**Computed electron affinity, mean nearest-neighbour distance, surface energy and ionisation energy of selected films that contain fluorine**

Unnamed-code calculations at the PBE level gave the electron affinity, mean nearest-neighbour distance, surface energy and ionisation energy of 7 films that contain fluorine shown in the table.

| crystal | crystal structure | film | electron affinity (eV) | mean nearest-neighbour distance (Å) | surface energy (J/m²) | ionisation energy (eV) |
|---|---|---|---|---|---|---|
| CaIF(11-20) | P6_3/mmc | 11.0 Å | 2.1 | 2.4738 | 0.1 | 5.84 |
| KAlF4(100) | I-4m2 | 11.0 Å | 2.7 | 1.8774 | 0.2 | 8.82 |
| SnF2(001) | P4_12_12 | 15.0 Å | 2.7 | 2.1292 | 0.2 | 5.80 |
| LuYSe2F2(11-20) | R-3m | 6.1 Å | 2.9 | 2.4560 | 0.7 | 4.85 |
| Au4N3F3(100) | C2 | 17.9 Å | 5.8 | 2.0140 | 0.1 | 5.96 |
| CoF3(10-10) | R-3c | 7.4 Å | 7.7 | 1.8283 | 0.3 | 7.87 |
| PdPtF6(11-20) | R-3 | 13.2 Å | 7.9 | 1.9619 | 0.4 | 7.93 |

The ionisation energy ranges from 4.85 eV for LuYSe2F2(11-20) to 8.82 eV for KAlF4(100). For most crystals in the table, a larger mean nearest-neighbour distance corresponds to a lower ionisation energy. One exception is CaIF(11-20). Its mean nearest-neighbour distance is larger than that of SnF2(001) (2.4738 Å against 2.1292 Å), but its ionisation energy, 5.84 eV, is higher than that of SnF2(001), 5.80 eV.